## Table of longitudinal speed of sound and mean nearest-neighbour distance for crystals of space group R-3m that contain selenium

The following table gives calculated values of longitudinal speed of sound and mean nearest-neighbour distance for 10 crystals of space group R-3m that contain selenium. All calculations used PBE and were run in VASP.

```
crystal   longitudinal speed of sound (km/s)  mean nearest-neighbour distance (Å)
Pb2TeSe                                 3.11                                 3.16
CdPbSe2                                 3.33                                 2.94
Pb2SeS                                  3.39                                 3.04
MgPb3Se4                                3.41                                 2.99
SnPbSe2                                 3.50                                 3.05
Sn2TeSe                                 3.67                                 3.10
Sn2SeS                                  4.07                                 2.96
Cd2SeS                                  4.12                                 2.79
Ge2TeSe                                 4.31                                 2.89
Ge2SeS                                  4.95                                 2.76
```

Of all entries, Ge2SeS has the highest longitudinal speed of sound (4.95 km/s) and Pb2TeSe the lowest (3.11 km/s). As a rule, though not without exception, a crystal with a higher longitudinal speed of sound has a smaller mean nearest-neighbour distance. An exception: Sn2TeSe has a higher longitudinal speed of sound than CdPbSe2 (3.67 km/s and 3.33 km/s), but the mean nearest-neighbour distance of Sn2TeSe, 3.10 Å, is larger than that of CdPbSe2, 2.94 Å. The series Ge2TeSe 4.31 km/s, Sn2TeSe 3.67 km/s, Pb2TeSe 3.11 km/s varies only one element down a group of the periodic table. The longitudinal speed of sound falls at every step.